### Crystals that contain germanium: minimum direct gap and effective hole mass

All minimum direct gap and effective hole mass values in the following table come from GLLB-SC calculations in GPAW. The table covers 10 crystals that contain germanium. The crystal structures come from an earlier relaxation with r2SCAN.

```
crystal        structure  minimum direct gap (eV)  hole mass (mₑ)
GeTe            P6_3/mmc                    0.636            0.09
BaSrGe      half-Heusler                    0.800            0.72
Ge4SnTe5              Cm                    0.820            0.19
Ge2TeS                Cm                    0.942            0.36
Si5Ge               Pmma                    1.115            0.22
MgCdGeSnO6            R3                    3.595            2.16
TiSi2GeO8            P-1                    3.867            1.62
Hf2SiGeO8           Cmm2                    5.349            2.11
Mg2TiGeO6             R3                    5.697            2.03
Si3GeO8             Pmmm                    6.603            1.42
```

A larger effective hole mass tends to come with a larger minimum direct gap here, although the pattern is not strict. Compare MgCdGeSnO6 with Si3GeO8: with effective hole mass values of 2.16 mₑ and 1.42 mₑ, the effective hole mass of MgCdGeSnO6 is larger. Its minimum direct gap, however, is smaller, at 3.595 eV against 6.603 eV. I also find an exception in BaSrGe and Si5Ge. With a larger effective hole mass than Si5Ge (0.72 mₑ versus 0.22 mₑ), BaSrGe still has a smaller minimum direct gap, 0.800 eV versus 1.115 eV. Among the 5 crystals that contain oxygen, the minimum direct gap averages 5.022 eV. The remaining crystals average 0.863 eV. The minimum direct gap ranges from 0.636 eV for GeTe up to 6.603 eV for Si3GeO8.